Calculations with PET-OMat-S in UPET 0.3.1 gave the minimum optical phonon frequency, shear modulus, volume per atom and bulk modulus shown here. The table contains 15 crystals of three elements.

\begin{tabular}{lrrrrr}
\hline
crystal & structure & min. optical phonon at Γ (cm⁻¹) & shear modulus (GPa) & volume per atom (Å³) & bulk modulus (GPa) \\
\hline
HgZnTe2 & R3m & 27.5 & 16 & 33.142 & 37 \\
Al4AuPd & Cccm & 54.7 & 27 & 17.024 & 109 \\
Ti6GaSn & P-6m2 & 93.8 & 27 & 17.273 & 114 \\
In2NiAg & C2/m & 30.7 & 27 & 20.419 & 76 \\
MgCuO2 & Pmc2\_1 & 105.6 & 29 & 12.001 & 123 \\
TaSbS8 & P422 & 42.5 & 30 & 21.701 & 46 \\
ZnAgPt2 & P4/mmm & 67.8 & 47 & 15.581 & 160 \\
Ni3Cu3Si2 & Pmm2 & 114.9 & 53 & 11.271 & 177 \\
TiNi2O4 & spinel & 152.6 & 75 & 10.635 & 178 \\
TaNb3P4 & Cmmm & -158.8 & 75 & 16.422 & 179 \\
MgIr3N & Pm-3m & -153.7 & 79 & 13.822 & 231 \\
MnFe2Co & P2/m & 165.1 & 80 & 11.322 & 150 \\
FeCo4Ni3 & P-4m2 & 157.1 & 93 & 10.924 & 182 \\
Zr2WN3 & P-3m1 & 113.5 & 98 & 11.422 & 274 \\
Zr8C3N5 & C2/m & 111.7 & 149 & 12.489 & 232 \\
\hline
\end{tabular}

In most cases, the crystal with the higher minimum optical phonon frequency has the smaller volume per atom. Some pairs break this pattern. Ti6GaSn and MgIr3N go against this tendency. Ti6GaSn has the higher minimum optical phonon frequency of the two (93.8 cm⁻¹ against −153.7 cm⁻¹). Yet its volume per atom is larger (17.273 Å³ against 13.822 Å³).

Negative entries in the phonon table denote imaginary frequencies. An imaginary frequency shows that the structure is not stable in this form.